## Calculated surface energy and net spin moment per atom of films with (100) faces

Below are 8 films with (100) faces, each with its surface energy and net spin moment per atom as calculated with PBE in Quantum ESPRESSO.

| crystal | crystal structure | film | surface energy (J/m²) | net moment per atom (μB) |
|---|---|---|---|---|
| MnPBr(100) | Pca2_1 | 11.7 Å | -0.37 | 0.8 |
| NbVO4(100) | I-4m2 | 3.9 Å | 0.50 | 0.3 |
| MgNiF4(100) | Cmmm | 13.2 Å | 0.55 | 0.3 |
| Mn2AlSb(100) | P2_1 | 14.8 Å | 0.81 | 1.2 |
| CoCu(100) | C2/m | 4.1 Å | 1.58 | 0.9 |
| Fe3Co2Pd(100) | Cmmm | 6.0 Å | 1.94 | 2.2 |
| FeNi3(100) | Pmmn | 8.1 Å | 2.01 | 1.2 |
| FeNi(100) | C2/m | 16.4 Å | 2.05 | 1.7 |

Crystals with a larger net spin moment per atom mostly have a higher surface energy as well. The tendency does not hold between MnPBr(100) and MgNiF4(100): the net spin moment per atom is 0.8 μB for MnPBr(100) and 0.3 μB for MgNiF4(100), but the surface energy is -0.37 J/m² for MnPBr(100) and 0.55 J/m² for MgNiF4(100), so MnPBr(100) has the lower surface energy. MnPBr(100) marks the lower end of the surface energy values with -0.37 J/m², and FeNi(100) the upper end with 2.05 J/m². The 3 crystals that contain iron have a mean surface energy of 2.00 J/m², the others a mean of 0.61 J/m².